### Calculated values of maximum gap near the Fermi level, change in volume per atom and distance to the site's neighbours across point defects in crystals that contain silicon

This data set lists the maximum gap near the Fermi level, change in volume per atom and distance to the site's neighbours of 13 point defects in crystals that contain silicon, all calculated with PBE in GPAW.

| crystal | crystal structure | defect | max. gap near the Fermi level (eV) | change in volume (%) | mean distance to neighbours (Å) |
|---|---|---|---|---|---|
| Si6Ge5Sn | Cm | O-doped, cell of 24 atoms | 0.258 | -0.8 | 2.5247 |
| Si5Ge3 | Pm | 8.33% As | 0.304 | -0.2 | 2.4728 |
| Si5Ge | P3m1 | C-doped, cell of 36 atoms | 0.480 | -3.8 | 2.0110 |
| Si3N4 | P6_3/m | 6.25% C | 2.529 | 1.4 | 1.8274 |
| SiGe | R-3m | Sn-doped, cell of 32 atoms | 0.263 | 1.5 | 2.5760 |
| SiSnC2 | P-4m2 | 25% N | 0.750 | -0.7 | 2.0680 |
| SnSiO4 | I4_1/amd | 16.7% Ta | 2.048 | 1.2 | 2.1353 |
| Si3C5 | P-43m | N-doped, cell of 32 atoms | 1.426 | -3.2 | 1.6399 |
| SiC7 | P-43m | B-doped, cell of 32 atoms | 1.853 | 0.8 | 1.7103 |
| BaAlSiH | P3m1 | Sn-doped, +0.5% biaxial strain in the (0001) plane, cell of 36 atoms | 0.559 | 0.8 | 1.9324 |
| Si | diamond | 1.85% C | 0.317 | -2.2 | 2.0438 |
| SiC | zinc blende | Sn-doped, cell of 32 atoms | 1.409 | 2.9 | 2.1141 |
| SiO2 | rutile | 25% N | 3.076 | 3.3 | 1.8342 |

The maximum gaps near the Fermi level and distances to the site's neighbours in the table broadly move in opposite directions, so that a crystal with a larger maximum gap near the Fermi level usually has a smaller distance to the site's neighbours. Set against Sn-doped BaAlSiH, SnSiO4 with 16.7% Ta breaks the pattern: with 2.048 eV its maximum gap near the Fermi level is larger than the 0.559 eV of Sn-doped BaAlSiH, but with 2.1353 Å its distance to the site's neighbours is larger than the 1.9324 Å of Sn-doped BaAlSiH.

The maximum gap near the Fermi level hardly separates N-doped Si3C5 (1.426 eV) from Sn-doped SiC (1.409 eV), while the distance to the site's neighbours does: 1.6399 Å against 2.1141 Å. The maximum gap near the Fermi level is largest for SiO2 with 25% N, with 3.076 eV, and smallest for O-doped Si6Ge5Sn, with 0.258 eV. Taken together, the 4 crystals in the table that contain germanium reach a mean maximum gap near the Fermi level of 0.326 eV, while the others average 1.552 eV.